Below are the band gap and ionisation energy of 11 films that contain sulfur. The values come from HSE06 calculations done in VASP, not from measurement. We did not relax the structures with the same method: that step was done with PBEsol.

<table>
<tr><th>crystal</th><th>crystal structure</th><th>film</th><th>band gap (eV)</th><th>ionisation energy (eV)</th></tr>
<tr><td>AlAgS2(110)</td><td>I-42d</td><td>9.9 Å</td><td>3.1</td><td>6.78</td></tr>
<tr><td>CdHgSeS(11-20)</td><td>R3m</td><td>6.4 Å</td><td>2.1</td><td>6.09</td></tr>
<tr><td>TaCuS3(001)</td><td>Pnma</td><td>11.7 Å</td><td>1.2</td><td>6.17</td></tr>
<tr><td>InS(001)</td><td>Pnnm</td><td>7.9 Å</td><td>2.0</td><td>5.93</td></tr>
<tr><td>ZrHfS4(010)</td><td>P2_1/m</td><td>3.8 Å</td><td>2.7</td><td>7.02</td></tr>
<tr><td>ZnCd3Se3S(010)</td><td>Cm</td><td>10.4 Å</td><td>2.6</td><td>6.37</td></tr>
<tr><td>SnPbTeS(11-20)</td><td>R3m</td><td>6.5 Å</td><td>0.7</td><td>4.58</td></tr>
<tr><td>CdS(110)</td><td>zinc blende</td><td>8.2 Å</td><td>2.7</td><td>6.61</td></tr>
<tr><td>SnS(010)</td><td>Pnma</td><td>4.0 Å</td><td>1.8</td><td>5.55</td></tr>
<tr><td>CdHgTeS(11-20)</td><td>R3m</td><td>8.7 Å</td><td>1.7</td><td>5.87</td></tr>
<tr><td>Pb3TeSeS(100)</td><td>I4mm</td><td>6.5 Å</td><td>0.9</td><td>4.78</td></tr>
</table>

The band gap and the ionisation energy broadly follow each other in this table: where one is larger, the other is mostly higher. Compare InS(001) and TaCuS3(001): InS(001) has a larger band gap, 2.0 eV against 1.2 eV, and still its ionisation energy of 5.93 eV is lower than the 6.17 eV of TaCuS3(001). Averaged over the 3 crystals that contain tellurium, the ionisation energy is 5.08 eV. For the rest it is 6.31 eV. At the top of the range in ionisation energy sits ZrHfS4(010) with 7.02 eV, and at the bottom SnPbTeS(11-20) with 4.58 eV.